# Computed density and mean nearest-neighbour distance: crystals that contain indium

We calculated the density and mean nearest-neighbour distance for 9 crystals that contain indium and collected the results in the table below. The method was revTPSS, and the program was VASP. The mean atomic mass depended only on the formula, so it was not part of the calculated results.

```
crystal	density (g/cm³)	mean atomic mass (u)	mean nearest-neighbour distance (Å)
In4AsP3 (Amm2)	4.90	78.39	2.57
InP (wurtzite)	4.67	72.90	2.56
InPt7 (Fm-3m)	19.89	185.05	2.80
InP (zinc blende)	4.67	72.90	2.56
In2CS (P3m1)	5.39	68.43	2.29
In3P2N (P3m1)	5.21	70.07	2.37
In2SbP (P-4m2)	5.24	95.59	2.66
InSb (wurtzite)	5.60	118.29	2.83
InAlN2 (P-4m2)	5.45	42.45	1.98
```

The largest mean nearest-neighbour distance in the table belonged to InSb, with 2.83 Å, and the smallest to InAlN2, with 1.98 Å. The mean atomic mass and the mean nearest-neighbour distance tended to move together. Crystals whose mean atomic mass was higher mostly had a mean nearest-neighbour distance that was larger. The trend did not hold for every pair. InPt7 had the higher mean atomic mass (185.05 u against 118.29 u), yet its mean nearest-neighbour distance (2.80 Å) was smaller than that of InSb (2.83 Å).